**Density, elastic constant C44 and elastic constant C33 in a set of crystals of space group P6_3/mcm**

Calculations with MACE-MPA-0, run in MACE, provide the density, elastic constant C44 and elastic constant C33 of the 19 crystals of space group P6_3/mcm listed below.

\begin{tabular}{lrrr}
\hline
crystal & density (g/cm³) & C44 (GPa) & C33 (GPa) \\
\hline
Ba3P & 3.3 & 1 & 28.9 \\
Ba6GaN5 & 5.2 & 10 & 86.0 \\
Ca6GaN5 & 3.0 & 13 & 157.1 \\
Ta3SnTe6 & 8.0 & 17 & 38.9 \\
Li2CS3 & 2.1 & 17 & 62.1 \\
Sr6GaN5 & 4.3 & 18 & 118.7 \\
Ta3SnSe6 & 7.8 & 24 & 80.7 \\
Sc5CoSb3 & 5.6 & 30 & 96.7 \\
Sc5NiSb3 & 5.6 & 33 & 101.4 \\
Sc5PtSb3 & 6.7 & 39 & 99.7 \\
Zr5Bi3Sb & 9.5 & 44 & 161.5 \\
Hf3V2Al3 & 8.6 & 44 & 190.2 \\
Zr3Mo2Si3 & 6.7 & 55 & 385.6 \\
Nb3W2Si3 & 9.7 & 58 & 436.7 \\
Ti3V2Ge3 & 6.3 & 59 & 319.3 \\
Hf3Ta2Al3 & 10.9 & 61 & 241.8 \\
Zr3Ta2Si3 & 8.4 & 63 & 334.3 \\
Zr5Bi3P & 9.3 & 70 & 148.8 \\
Nb5P6 & 6.0 & 89 & 177.7 \\
\hline
\end{tabular}

As a rule, those crystals whose elastic constant C44 is higher also have a density that is higher. An exception is Nb5P6 compared with Zr5Bi3Sb. Its elastic constant C44 is higher: 89 GPa versus 44 GPa. Its density is lower: 6.0 g/cm³ versus 9.5 g/cm³. The density is highest for Hf3Ta2Al3, with 10.9 g/cm³, and lowest for Li2CS3, with 2.1 g/cm³.